Below are calculated values for 7 crystals of space group I-4m2. The table gives the minimum direct gaps, computed with LDA in FLEUR. All structures come from an earlier relaxation with PBEsol. The mean atomic mass comes from the formula, not from the calculations.

```
crystal,mean atomic mass (u),minimum direct gap (eV)
AlIn2As2P,73,0.459
Lu2ScInN4,71,0.504
MgCd2Te2S,89,0.952
AlGa2As2P,58,1.128
Al2InN3,35,1.768
LuTaO4,70,2.888
Al2GaN3,28,3.233
```

Al2GaN3 has the largest minimum direct gap in the table, 3.233 eV. AlIn2As2P has the smallest, 0.459 eV. As a tendency, the mean atomic mass is lower in crystals whose minimum direct gap is larger. MgCd2Te2S and AlIn2As2P go against this. MgCd2Te2S has a larger minimum direct gap (0.952 eV against 0.459 eV), yet its mean atomic mass is higher (89 u against 73 u).

These calculations do not show whether all of these crystals can be made. Some exist only on paper.